# Calculated values of ionisation energy, band gap, electron affinity and surface energy for films with (010) faces

We calculated the ionisation energy, band gap, electron affinity and surface energy of 9 films with (010) faces with r2SCAN+D3(BJ)-ATM, using the unnamed code, and collect the results in the table below.

| crystal | crystal structure | film | ionisation energy (eV) | band gap (eV) | electron affinity (eV) | surface energy (J/m²) |
|---|---|---|---|---|---|---|
| BaZnF4(010) | Cmc2_1 | 14.6 Å | 7.6 | 5.4 | 2.1 | 0.4 |
| YNbO4(010) | C2/c | 16.4 Å | 7.4 | 3.8 | 3.6 | 1.4 |
| NbVO5(010) | Cm | 3.7 Å | 7.1 | 2.6 | 4.5 | 0.7 |
| AlGa3As2P2(010) | Cm | 3.9 Å | 5.7 | 2.1 | 3.6 | 0.8 |
| Na5LiC6(010) | Imm2 | 6.1 Å | 4.8 | 3.9 | 0.9 | 0.5 |
| SrCa4O5(010) | C2/m | 6.8 Å | 3.7 | 2.6 | 1.1 | 1.7 |
| Na2LiRh3O6(010) | C2/m | 9.4 Å | 3.6 | 0.2 | 3.5 | 2.2 |
| Y2ScInN4(010) | C2/m | 5.0 Å | 3.3 | 0.3 | 3.0 | 2.7 |
| TaNO(010) | P2_1/c | 10.1 Å | 3.2 | 0.9 | 2.3 | 3.6 |

Among the crystals considered, TaNO(010) has the highest surface energy (3.6 J/m²), whereas BaZnF4(010) has the lowest surface energy (0.4 J/m²). The surface energy and the ionisation energy are inversely correlated: where the surface energy is higher, the ionisation energy is usually lower. This trend is not without exceptions. YNbO4(010) has a higher surface energy than Na5LiC6(010) (1.4 J/m² against 0.5 J/m²), yet its ionisation energy is higher (7.4 eV against 4.8 eV).